Crystals with the Heusler structure and their computed density and Debye temperature

These are my r2SCAN results from VASP for 9 crystals with the Heusler structure, listing the density and Debye temperature of each.

| crystal | density (g/cm³) | elastic Debye temperature (K) |
|---|---|---|
| LaCdHg2 | 10.7 | 145 |
| FeCo2Pb | 11.3 | 313 |
| TaFe2W | 14.1 | 320 |
| FeRu2Sn | 10.5 | 418 |
| ScTaFe2 | 9.8 | 444 |
| TiAlRu2 | 8.3 | 483 |
| TaAlFe2 | 10.5 | 554 |
| NbAlFe2 | 7.6 | 617 |
| VAlFe2 | 7.0 | 710 |

The Debye temperature ranges from 145 K for LaCdHg2 up to 710 K for VAlFe2. I see a tendency for a higher Debye temperature to come with a lower density, with a few entries that don't follow it. It doesn't hold for every pair. For TaFe2W I get a Debye temperature of 320 K and a density of 14.1 g/cm³, for LaCdHg2 a Debye temperature of 145 K and a density of 10.7 g/cm³, so TaFe2W has the higher Debye temperature but its density is higher.